We used GPAW 26.7.0 with PBEsol to calculate the density, band gap and volume per atom of 9 crystals that contain selenium, and the table summarizes what came out. The column of mean atomic masses is derived from the formulas, not from the calculations.

| crystal | structure | density (g/cm³) | mean atomic mass (u) | band gap (eV) | volume per atom (Å³) |
|---|---|---|---|---|---|
| CuBiTeSe | R3m | 6.629 | 119.8 | 0.24 | 30.0 |
| Ba3SeO2 | I4/mmm | 5.381 | 87.2 | 1.62 | 26.9 |
| Zn2TeSe | Pmc2_1 | 5.613 | 84.3 | 1.07 | 25.0 |
| ZrHfSe4 | P4/mmm | 7.112 | 97.6 | 0.00 | 22.8 |
| NaLiAs2Se4 | Cm | 4.603 | 62.0 | 0.53 | 22.4 |
| TaWSe4 | Cmmm | 8.671 | 113.4 | 0.00 | 21.7 |
| Ag4TeSe2S3 | C2/m | 6.963 | 81.3 | 0.00 | 19.4 |
| CuRh2Se4 | spinel | 7.227 | 83.6 | 0.00 | 19.2 |
| Be3HgSe2S2 | Pmm2 | 5.172 | 56.2 | 1.48 | 18.0 |

On the whole, crystals with a higher density tend to have a smaller band gap, although the trend is not without exceptions. Ba3SeO2 and NaLiAs2Se4 go against this tendency: with a density of 5.381 g/cm³, Ba3SeO2 exceeds NaLiAs2Se4 (4.603 g/cm³) in this respect, yet its band gap, 1.62 eV, is larger than that of NaLiAs2Se4, 0.53 eV.